## Results for point defects in crystals that contain carbon: distance to the site's neighbours, change in volume per atom and density of states near the Fermi level

We calculated the distance to the site's neighbours, change in volume per atom and density of states near the Fermi level of 12 point defects in crystals that contain carbon with r2SCAN, using VASP. The results are collected in the table.

| crystal | crystal structure | defect | mean distance to neighbours (Å) | change in volume (%) | DOS within 0.4 eV of the Fermi level (states/eV per atom) |
|---|---|---|---|---|---|
| NbSiC2 | P3m1 | 6.25% N | 2.01 | −0.74 | 0.32 |
| Si2GeC | Cm | 16.7% Ga | 2.03 | 1.08 | 0.12 |
| Si7C | P-4m2 | N-doped, cell of 32 atoms | 2.08 | −0.20 | 0.08 |
| TiNbAlC | P-3m1 | Mo-doped, cell of 32 atoms | 2.12 | −0.63 | 0.35 |
| Nb3Al2Mo3C4 | P-3m1 | 11.1% Ti | 2.17 | −0.40 | 0.40 |
| Nb2SnC | P6_3/mmc | 25% N | 2.17 | −0.34 | 0.50 |
| Ta3Nb2C5 | C2/m | 16.7% Hf | 2.26 | 0.94 | 0.32 |
| Ti8C5 | R-3m | 12.5% Zr | 2.27 | 3.99 | 0.48 |
| HfTiCN | R3m | 14.3% O | 2.29 | 0.23 | 0.29 |
| Hf2Ti2C3N | R3m | 16.7% B | 2.32 | 1.38 | 0.21 |
| WMo3C4 | P6_3/mmc | S-doped, cell of 32 atoms | 2.34 | 2.20 | 0.31 |
| Ta2NbC3 | P-3m1 | P-doped, cell of 24 atoms | 2.43 | 3.79 | 0.33 |

At the top of the range for change in volume per atom was Ti8C5 with 12.5% Zr with 3.99 %. At the bottom was NbSiC2 with 6.25% N with −0.74 %. On the whole, the change in volume per atom tended to be larger where the distance to the site's neighbours was larger. An exception to this was found in Nb3Al2Mo3C4 with 11.1% Ti compared with Si2GeC with 16.7% Ga: 2.17 Å against 2.03 Å for the distance to the site's neighbours, which is larger for Nb3Al2Mo3C4 with 11.1% Ti, but −0.40 % against 1.08 % for the change in volume per atom, which is smaller for Nb3Al2Mo3C4 with 11.1% Ti. Hf2Ti2C3N with 16.7% B and Ti8C5 with 12.5% Zr also went against the trend: Hf2Ti2C3N with 16.7% B had the larger distance to the site's neighbours (2.32 Å against 2.27 Å), yet its change in volume per atom was smaller than that of Ti8C5 with 12.5% Zr (1.38 % against 3.99 %). With almost equal distances to the site's neighbours (2.26 Å and 2.27 Å), Ta3Nb2C5 with 16.7% Hf and Ti8C5 with 12.5% Zr still came out with clearly different changes in volume per atom, 0.94 % and 3.99 %.